Defect formation energy, outward shift of the neighbours and maximum shift of a host atom, computed for point defects in crystals that contain aluminium

The following table gives defect formation energy, outward shift of the neighbours and maximum shift of a host atom for 9 point defects in crystals that contain aluminium, as calculated by GPAW 26.7.0 at the PBEsol level.

| crystal | crystal structure | defect | defect formation energy (eV) | mean outward shift of neighbours (Å) | max. shift of a host atom (Å) |
|---|---|---|---|---|---|
| Al2AsP | R3m | Al vacancy (next to 1 As and 3 P), −1% biaxial strain in the (0001) plane, cell of 27 atoms | 4.846 | -0.18 | 0.36 |
| Al2Pt | antifluorite | Al-on-Pt antisite, cell of 48 atoms | 0.122 | 0.10 | 0.10 |
| Al5GaAs6 | P3m1 | As vacancy (site 6 of 6), cell of 35 atoms | 3.686 | -0.33 | 0.57 |
| AlGaSbAs | R3m | Ga-on-As antisite, cell of 28 atoms | 1.808 | -0.01 | 0.09 |
| LaAlSi | I4_1md | La-on-Al antisite, cell of 30 atoms | 2.450 | 0.17 | 0.26 |
| GaAl3As4 | Amm2 | Al-on-As antisite (next to 4 Al), cell of 32 atoms | 3.662 | 0.10 | 0.11 |
| LiAlH4 | I4_1/a | Al-on-Li antisite, cell of 60 atoms | 2.991 | 0.03 | 0.18 |
| AlIr | CsCl type | Ir vacancy, cell of 31 atoms | -0.576 | -0.12 | 0.12 |
| AlIr3 | Cu3Au type | Al-on-Ir antisite, cell of 32 atoms | 0.296 | 0.01 | 0.08 |

A larger maximum shift of a host atom mostly goes with a higher defect formation energy. The tendency does not hold for the Ir vacancy in AlIr compared with the Ga-on-As antisite in AlGaSbAs. Although the Ir vacancy in AlIr has the larger maximum shift of a host atom (0.12 Å, against 0.09 Å for the Ga-on-As antisite in AlGaSbAs), its defect formation energy of -0.576 eV is lower than the 1.808 eV of the Ga-on-As antisite in AlGaSbAs. Maximum shift of a host atom ranges from 0.08 Å for the Al-on-Ir antisite in AlIr3 to 0.57 Å for the As vacancy in Al5GaAs6.